## Computed substitution energy and change in volume per atom for gallium-doped crystals

Each of the 17 gallium-doped crystals in the table was calculated with PBEsol using VASP, and the columns give their substitution energy and change in volume per atom.

| crystal | crystal structure | defect | substitution energy (eV) | change in volume (%) |
|---|---|---|---|---|
| Ba2LaTaCu2O8 | P4/mmm | Ga-doped, cell of 28 atoms | -2.6 | 0.81 |
| CdNi3C | Pm-3m | Ga-doped, cell of 40 atoms | -1.0 | -0.79 |
| ZnCuAgSiTe4 | I-4 | Ga-doped, cell of 32 atoms | -0.7 | 0.25 |
| MnPt3 | Cu3Au type | Ga-doped, cell of 32 atoms | -0.5 | 0.12 |
| Ti4AlAsC2 | P-6m2 | Ga-doped, cell of 32 atoms | -0.2 | -0.27 |
| AlBSb2 | R3m | Ga-doped, cell of 28 atoms | -0.1 | -0.26 |
| Al7Co | P2/m | Ga-doped, cell of 32 atoms | 0.0 | 0.02 |
| Ge2SnC | R3m | Ga-doped, cell of 28 atoms | 0.0 | -0.31 |
| Ca2ZnN2 | I4/mmm | Ga-doped, cell of 25 atoms | 0.2 | -0.17 |
| Al2In3As4P | R3m | Ga-doped, cell of 30 atoms | 0.3 | -0.01 |
| LiZnSb | P6_3mc | Ga-doped, cell of 24 atoms | 0.7 | 1.36 |
| HfPdSi | Pnma | Ga-doped, cell of 24 atoms | 0.9 | 0.59 |
| Mg2Cd3Te5 | R3m | Ga-doped, cell of 30 atoms | 1.0 | 0.02 |
| InSnBrO3 | Pmmm | Ga-doped, cell of 24 atoms | 1.7 | -1.59 |
| V3Al3N8 | R3 | Ga-doped, cell of 28 atoms | 1.8 | 0.62 |
| Hg6Si2O7 | C2/m | Ga-doped, cell of 30 atoms | 4.7 | -0.09 |
| Zn2SiO4 | I-42d | Ga-doped, cell of 28 atoms | 5.3 | 2.19 |

Of the crystals listed, Ga-doped Zn2SiO4 has the highest substitution energy, 5.3 eV, and Ga-doped Ba2LaTaCu2O8 the lowest, -2.6 eV. Knowing the substitution energy of a crystal in this table tells us little about its change in volume per atom. The mean substitution energy is 2.5 eV for the 4 crystals that contain silicon and 0.1 eV for all other crystals in the table.